## Elastic constant C44 and volume per atom for crystals that contain aluminium

For 13 crystals that contain aluminium, the elastic constant C44 and volume per atom were calculated in UPET at the PET-OMat-S level and are listed in the table.

```
crystal	C44 (GPa)	volume per atom (Å³)
ScAlN2 (P4/mmm)	186.64	10.21
HfNbAl3C4 (P-6m2)	156.87	11.60
AlNiCuW (P4mm)	141.07	13.00
AlNi3 (Cu3Au type)	126.73	11.23
TaAlRu2 (Heusler)	118.64	14.78
ZrAlC2 (P4/mmm)	94.50	11.74
Al2Mo (I4/mmm)	90.93	15.41
Al3W2 (I4/mmm)	89.50	15.58
Al2BSbAs2 (P3m1)	34.10	22.42
YbAl2Sb2 (P-3m1)	32.52	25.38
Al4GaInAs6 (P3m1)	31.94	24.53
AlGaCu (R-3m)	21.45	16.19
Ti2Al3 (R-3m)	6.43	16.63
```

At the two ends of the elastic constant C44 range are ScAlN2, with 186.64 GPa, and Ti2Al3, with 6.43 GPa. Crystals with a higher elastic constant C44 mostly have a smaller volume per atom. The tendency does not hold for YbAl2Sb2 and Ti2Al3. With an elastic constant C44 of 32.52 GPa against 6.43 GPa, YbAl2Sb2 still has a volume per atom of 25.38 Å³, which is larger than the 16.63 Å³ of Ti2Al3.